### Crystals of three elements: calculated density, maximum atomic spin moment and mean nearest-neighbour distance

Below are 11 crystals of three elements. For each one, SIESTA calculations at the LDA level give the density, maximum atomic spin moment and mean nearest-neighbour distance shown.

| crystal | density (g/cm³) | max. spin moment of an atom (μB) | mean nearest-neighbour distance (Å) |
|---|---|---|---|
| Fe2Co3Ni3 (Pmmm) | 9.5 | 2.5 | 2.417 |
| CrPbO3 (cubic perovskite) | 9.3 | 1.7 | 2.056 |
| Mn2AuSi (P4/mmm) | 11.2 | 2.0 | 2.486 |
| Cr2SbTe2 (P6_3/mmc) | 7.1 | 2.9 | 2.654 |
| Ba3FeN3 (P6_3/m) | 5.8 | 1.4 | 2.170 |
| Ni2PdPt2 (Cm) | 15.8 | 0.7 | 2.578 |
| NbVSe4 (P-6m2) | 6.3 | 0.9 | 2.535 |
| MnNi2Sn (Heusler) | 9.5 | 3.2 | 2.549 |
| FeCo2Ni (P2/m) | 9.5 | 2.4 | 2.430 |
| TaMoO4 (P2_1/c) | 9.2 | 1.8 | 2.001 |
| MgMnO2 (R-3m) | 4.7 | 4.5 | 2.122 |

The maximum atomic spin moment ranges from 0.7 μB for Ni2PdPt2 up to 4.5 μB for MgMnO2. The maximum atomic spin moment and the density show no clear relation in this table. The 3 crystals that contain manganese have a mean maximum atomic spin moment of 3.2 μB. The others average 1.8 μB. The densities here are likely slightly too high, since LDA usually gives volumes slightly below experiment.